This section collects formation energy, density and volume per atom for 12 crystals of space group Amm2. All values are my own r2SCAN+D3(BJ) results from the unnamed code.

| crystal | formation energy (eV/atom) | density (g/cm³) | volume per atom (Å³) |
|---|---|---|---|
| Ag5PS4I2 | -0.3327 | 5.584 | 23.602 |
| B2PN | -0.2695 | 2.207 | 12.527 |
| RhRu11 | -0.0064 | 12.577 | 13.365 |
| Hf2TiNbN2 | -1.3292 | 10.408 | 13.981 |
| Al2PN | -0.4183 | 2.471 | 16.619 |
| Al2In2As3P | -0.4853 | 4.571 | 24.489 |
| Sr4In2PN | -0.7258 | 4.418 | 29.371 |
| Ga3PN2 | -0.0244 | 5.285 | 14.043 |
| Sr4Bi2PN | -0.8624 | 5.586 | 30.226 |
| Ga2PN | 0.0381 | 4.251 | 18.010 |
| Hf2TiMoN2 | -1.1906 | 10.788 | 13.566 |
| ZrHf2TiN2 | -1.4043 | 9.921 | 14.620 |

Sr4Bi2PN has the largest volume per atom in the table, at 30.226 Å³, and B2PN the smallest, at 12.527 Å³. I see no clear relation between volume per atom and density in this table. All densities here are the mean atomic mass in u divided by the volume per atom in Å³, multiplied by 1.6605 to obtain g/cm³. Mean volume per atom: 21.111 Å³ for the 8 crystals that contain phosphorus, 13.883 Å³ for the rest. The series B2PN 12.527 Å³, Al2PN 16.619 Å³, Ga2PN 18.010 Å³ changes only one element, down the group, and the volume per atom increases each time.

The calculations do not establish that each of these crystals can be made, and some of them are purely hypothetical.